## Comparing films that contain chlorine by band gap and maximum atomic spin moment

The table below lists the band gap and maximum atomic spin moment of 6 films that contain chlorine, all calculated with PBEsol in Quantum ESPRESSO.

| crystal | crystal structure | film | band gap (eV) | max. spin moment of an atom (μB) |
|---|---|---|---|---|
| Cs2TiPCl(11-20) | P-6m2 | 8.5 Å | 0.000 | 0.54 |
| K2MoCl6(111) | Fm-3m | 16.8 Å | 0.000 | 1.27 |
| CsCrCl3(100) | C2/m | 18.6 Å | 0.171 | 3.31 |
| KFeCl3(001) | Pnma | 21.3 Å | 0.000 | 3.42 |
| MnZnCl2F2(100) | Cmmm | 6.8 Å | 1.224 | 3.85 |
| Na2MnCl4(010) | Pbam | 11.7 Å | 1.915 | 4.27 |

Among these crystals, Na2MnCl4(010) has the largest maximum atomic spin moment (4.27 μB). The smallest value, 0.54 μB, is found for Cs2TiPCl(11-20). One trend stands out: when the band gap is larger, the maximum atomic spin moment is in most cases larger too. Looking closely, CsCrCl3(100) and KFeCl3(001) do not fit the pattern. The band gap is 0.171 eV for CsCrCl3(100) and 0.000 eV for KFeCl3(001), while the maximum atomic spin moment is 3.31 μB for CsCrCl3(100) and 3.42 μB for KFeCl3(001), so the maximum atomic spin moment of CsCrCl3(100) is smaller.